# Calculated lattice parameter a and minimum optical phonon frequency of crystals of space group Imm2 that contain phosphorus

Below are PBE values of lattice parameter a and minimum optical phonon frequency for 9 crystals of space group Imm2 that contain phosphorus, all calculated with the unnamed plane-wave code.

```
crystal     a (Å)  min. optical phonon at Γ (cm⁻¹)
Al5AsP4    3.9267                               90
Ga3Bi2P    4.3109                               36
Ga3Sb2P    4.2250                               56
GaIn2As2P  4.1950                               52
Ga3As2P    4.0055                               77
In5As3P2   4.3109                               45
GaIn2P3    4.0996                               67
AlGa2P3    3.8974                              101
AlIn2As2P  4.1913                               51
```

Crystals with a larger lattice parameter a tend to have a lower minimum optical phonon frequency. Ga3Sb2P runs against this trend: its lattice parameter a is larger than that of AlIn2As2P (4.2250 Å against 4.1913 Å), yet its minimum optical phonon frequency is higher (56 cm⁻¹ against 51 cm⁻¹).